For 9 crystals that contain silicon I calculated the minimum direct gaps with GLLB-SC, using GPAW 26.7.0. The results are in the table. The geometries came from an earlier relaxation with LDA. The mean atomic mass was not a result of the calculations but followed from the formula.

<table>
<tr><th>crystal</th><th>structure</th><th>mean atomic mass (u)</th><th>minimum direct gap (eV)</th></tr>
<tr><td>Si3GeO8</td><td>C2/m</td><td>24</td><td>6.727</td></tr>
<tr><td>SiGe3</td><td>P6_3mc</td><td>61</td><td>0.537</td></tr>
<tr><td>ZrSi7C8</td><td>P3m1</td><td>24</td><td>1.972</td></tr>
<tr><td>HfSi2O6</td><td>C222</td><td>37</td><td>9.498</td></tr>
<tr><td>HfSi3O8</td><td>C2/m</td><td>33</td><td>6.625</td></tr>
<tr><td>SiGeO4</td><td>Pmn2_1</td><td>27</td><td>5.471</td></tr>
<tr><td>Si3SnO8</td><td>C2/m</td><td>28</td><td>6.278</td></tr>
<tr><td>Si5GeN8</td><td>Pm</td><td>23</td><td>6.661</td></tr>
<tr><td>Si7GeC8</td><td>P3m1</td><td>23</td><td>4.008</td></tr>
</table>

Of all the crystals in the table, HfSi2O6 came out with the largest minimum direct gap, 9.498 eV, while SiGe3 came out with the smallest minimum direct gap, 0.537 eV. Across these crystals, knowing the minimum direct gap told little about the mean atomic mass. I split the table into the 5 crystals that contain oxygen and the remainder. The mean minimum direct gap was 6.920 eV for the first group and 3.294 eV for the second.